Crystals of space group P4/mbm that contain nickel: formation energy, mean nearest-neighbour distance and lattice parameter c

Here we look at 6 crystals of space group P4/mbm that contain nickel. Their formation energy, mean nearest-neighbour distance and lattice parameter c were calculated with PET-OMat-S, using UPET, and are collected in the table. Unlike the other columns, the mean atomic mass comes straight from the formula and not from the calculations.

| crystal | mean atomic mass (u) | formation energy (eV/atom) | mean nearest-neighbour distance (Å) | c (Å) |
|---|---|---|---|---|
| Mg2NiIr5B2 | 109 | -0.385 | 2.296 | 2.917 |
| La2Ni2Sn | 103 | -0.538 | 2.812 | 3.857 |
| La2InNi2 | 102 | -0.453 | 2.828 | 3.816 |
| Zr2InNi2 | 83 | -0.516 | 2.660 | 3.332 |
| Sc2Ni2Sn | 65 | -0.618 | 2.627 | 3.383 |
| Sc2InNi2 | 64 | -0.536 | 2.637 | 3.344 |

On the whole, a larger mean nearest-neighbour distance goes with a larger lattice parameter c in this table. Check Zr2InNi2 and Sc2Ni2Sn for yourself. Zr2InNi2 has the larger mean nearest-neighbour distance (2.660 Å, against 2.627 Å for Sc2Ni2Sn), yet its lattice parameter c (3.332 Å) is smaller than that of Sc2Ni2Sn (3.383 Å). In this set, no crystal has a lattice parameter c above that of La2Ni2Sn (3.857 Å), and none has one below that of Mg2NiIr5B2 (2.917 Å).